## Table of effective hole mass and mean nearest-neighbour distance for crystals that contain hafnium

Calculations with r2SCAN in VASP 6.6.1 provided the effective hole mass and mean nearest-neighbour distance of the 9 crystals that contain hafnium listed here. Unlike the other columns, the mean atomic mass requires no calculation beyond the formula. Not all of these crystals are necessarily accessible in practice. The calculations do not address this, and some structures are purely hypothetical.

```
crystal	structure	mean atomic mass (u)	hole mass (mₑ)	mean nearest-neighbour distance (Å)
Zr2HfPb3S9	P3m1	85	0.8	2.5308
HfTi2Pb3O9	P4/mmm	69	0.5	2.1298
ZrHfPb2O6	R3m	78	0.9	2.1117
Hf3N2O3	Cmcm	76	1.0	2.0787
ZrHf3O8	P1	63	1.9	2.0704
CaHf2SnO6	Amm2	61	0.8	2.0591
ZrHfO4	P2_12_12	56	2.6	2.0386
HfGeO4	I-4m2	53	3.4	1.9264
HfSi5N8	Pm	31	1.2	1.7475
```

Of the crystals listed, HfGeO4 has the largest effective hole mass (3.4 mₑ) and HfTi2Pb3O9 the smallest (0.5 mₑ). Crystals with a larger mean nearest-neighbour distance mostly have a smaller effective hole mass. Hf3N2O3 and CaHf2SnO6 run against this tendency. The mean nearest-neighbour distance is 2.0787 Å for Hf3N2O3 and 2.0591 Å for CaHf2SnO6, but the effective hole mass of Hf3N2O3, 1.0 mₑ, is larger than that of CaHf2SnO6, 0.8 mₑ. Another case is ZrHfO4, whose mean nearest-neighbour distance (2.0386 Å) is larger than that of HfSi5N8 (1.7475 Å), while its effective hole mass (2.6 mₑ) is larger than that of HfSi5N8 (1.2 mₑ). Although the mean nearest-neighbour distance of CaHf2SnO6 (2.0591 Å) is close to that of ZrHfO4 (2.0386 Å), their effective hole mass differs clearly: 0.8 mₑ against 2.6 mₑ.